### Calculated maximum atomic spin moment and maximum gap near the Fermi level of point defects in crystals that contain tungsten

The table below lists the maximum atomic spin moment and maximum gap near the Fermi level of 6 point defects in crystals that contain tungsten, all calculated with PBE in VASP. A separate method, PBEsol, was used to relax the crystal structures before these calculations were run.

| crystal | crystal structure | defect | max. spin moment of an atom (μB) | max. gap near the Fermi level (eV) |
|---|---|---|---|---|
| Ba2CaWO6 | I4/m | Ba vacancy, cell of 39 atoms | 0.117 | 2.9 |
| W2MoSe3S3 | – | Br-doped, sheet, cell of 27 atoms | 0.352 | 1.3 |
| CsNbWO6 | Imma | W vacancy, cell of 35 atoms | 0.606 | 2.1 |
| WTe2 | – | W-on-Te antisite, sheet, cell of 36 atoms | 0.980 | 0.9 |
| WSeS | – | W-on-S antisite, sheet, cell of 36 atoms | 1.435 | 0.8 |
| WMoO6 | P4mm | W vacancy, cell of 31 atoms | 1.609 | 1.2 |

Of the crystals in the table, the W vacancy in WMoO6 has the largest maximum atomic spin moment, at 1.609 μB, and the Ba vacancy in Ba2CaWO6 has the smallest, at 0.117 μB. As a rule, crystals with a larger maximum gap near the Fermi level have a smaller maximum atomic spin moment, though there are exceptions. Compared with Br-doped W2MoSe3S3, the W vacancy in CsNbWO6 has the larger maximum gap near the Fermi level (2.1 eV against 1.3 eV), yet its maximum atomic spin moment of 0.606 μB is larger than the 0.352 μB of Br-doped W2MoSe3S3.